### Maximum atomic spin moments across crystals that contain strontium

We run r2SCAN calculations in VASP on 9 crystals that contain strontium and collect their maximum atomic spin moments in the table below. Before these calculations, we relax the crystal structures with a different method, PBE+U. One column is not a calculated result: the mean atomic mass, which we read off the formula.

| crystal | structure | max. spin moment of an atom (μB) | mean atomic mass (u) |
|---|---|---|---|
| Sr4Ni3F14 | P-62m | 1.8 | 37.74 |
| BaSrCoF6 | Aea2 | 2.8 | 44.21 |
| Sr5Cr3O10 | I4/mmm | 3.4 | 41.89 |
| Sr4LaV5O15 | C2/m | 1.3 | 39.36 |
| SrCrAgF6 | P-31c | 2.9 | 40.16 |
| Sr4Mn6WO16 | I-4m2 | 3.8 | 41.48 |
| Sr3FeSbO6 | R-3c | 3.5 | 48.77 |
| Sr2V2CrO9 | Cc | 1.1 | 33.79 |
| SrTa2Mn2O9 | Cmc2_1 | 3.8 | 50.24 |

The table shows a clear tendency. Crystals whose maximum atomic spin moment is larger mostly have a mean atomic mass that is higher too. Sr4Mn6WO16 breaks this: its maximum atomic spin moment is 3.8 μB against 2.8 μB for BaSrCoF6, so it has the larger maximum atomic spin moment, yet its mean atomic mass of 41.48 u is lower than the 44.21 u of BaSrCoF6.